Below, ionisation energy, band gap and electron affinity for 11 films that contain zirconium. All of it was calculated in GPAW 26.7.0 at the HSE06@PBE level. Before these calculations, the structures had been relaxed with PBE.

| crystal | crystal structure | film | ionisation energy (eV) | band gap (eV) | electron affinity (eV) |
|---|---|---|---|---|---|
| Zr2Rh2BiSb(11-20) | R3m | 9.0 Å | 4.05 | 0.50 | 3.5 |
| Li2ZrO3(010) | C2/c | 13.6 Å | 6.64 | 4.84 | 1.8 |
| ZrSiO4(100) | I-4m2 | 3.8 Å | 8.57 | 5.50 | 3.1 |
| ZrSiC2(11-20) | R3m | 9.9 Å | 3.98 | 1.50 | 2.5 |
| ZrHfO4(010) | Pc | 15.2 Å | 8.20 | 5.18 | 3.0 |
| Zr5Se2O8(001) | – | 14 Å, Se at the surface | 6.78 | 3.01 | 3.8 |
| ZrO2(010) | P2_1/c | 7.9 Å | 4.93 | 3.58 | 1.4 |
| Zr2SeO3(010) | – | 10 Å, Se at the surface | 6.97 | 3.02 | 3.9 |
| Zr2WO6(010) | – | 8 Å, W at the surface | 6.12 | 2.75 | 3.4 |
| ZrGeO4(001) | – | 11 Å, O at the surface | 8.82 | 5.55 | 3.3 |
| Na4ZrCO6(100) | C2 | 9.3 Å | 5.63 | 4.35 | 1.3 |

Looking at band gap, the range runs from 0.50 eV for Zr2Rh2BiSb(11-20) up to 5.55 eV for ZrGeO4(001). Crystals with a larger band gap tend to have a higher ionisation energy as well, though not in every case. The trend fails for Na4ZrCO6(100) and Zr5Se2O8(001). Na4ZrCO6(100) leads in band gap, 4.35 eV to 3.01 eV, and yet its ionisation energy of 5.63 eV is lower than the 6.78 eV of Zr5Se2O8(001).